## Crystals that contain indium compared by elastic constant C12, elastic constant C44 and formation energy

Here we compare 10 crystals that contain indium. For each one the table gives the elastic constant C12, elastic constant C44 and formation energy. The values come from PET-OMat-S calculations in UPET.

| crystal | structure | C12 (GPa) | C44 (GPa) | formation energy (eV/atom) |
|---|---|---|---|---|
| Y3InN4 | P4/mmm | 58.9 | 103.2 | -1.2679 |
| Sc2InN3 | P-3m1 | 101.8 | 89.8 | -1.2013 |
| ScCrInC | P-6m2 | 74.2 | 53.8 | -0.2770 |
| GaInP2 | P-4m2 | 27.5 | 49.2 | -0.3045 |
| In2TlP3 | I-4m2 | 22.3 | 38.0 | -0.0833 |
| Mn2GaInNi4 | R-3m | 107.7 | 33.1 | -0.1996 |
| In2Ag3Au3 | P-6m2 | 78.6 | 25.4 | -0.1151 |
| NbInS4 | R-3m | 48.0 | 23.0 | -0.4792 |
| GaIn2SbP2 | P3m1 | 31.1 | 22.9 | -0.1422 |
| Ga3InBBi5 | R3m | 25.1 | 15.6 | 0.2911 |

The table shows a trend. The formation energy is usually lower in crystals whose elastic constant C44 is higher. NbInS4 has an elastic constant C44 of 23.0 GPa and a formation energy of -0.4792 eV/atom. In2TlP3 has a higher elastic constant C44, 38.0 GPa. Its formation energy, -0.0833 eV/atom, is nonetheless higher. This pair goes against the trend. Y3InN4 has the highest elastic constant C44 in the table, at 103.2 GPa. Ga3InBBi5 has the lowest, at 15.6 GPa.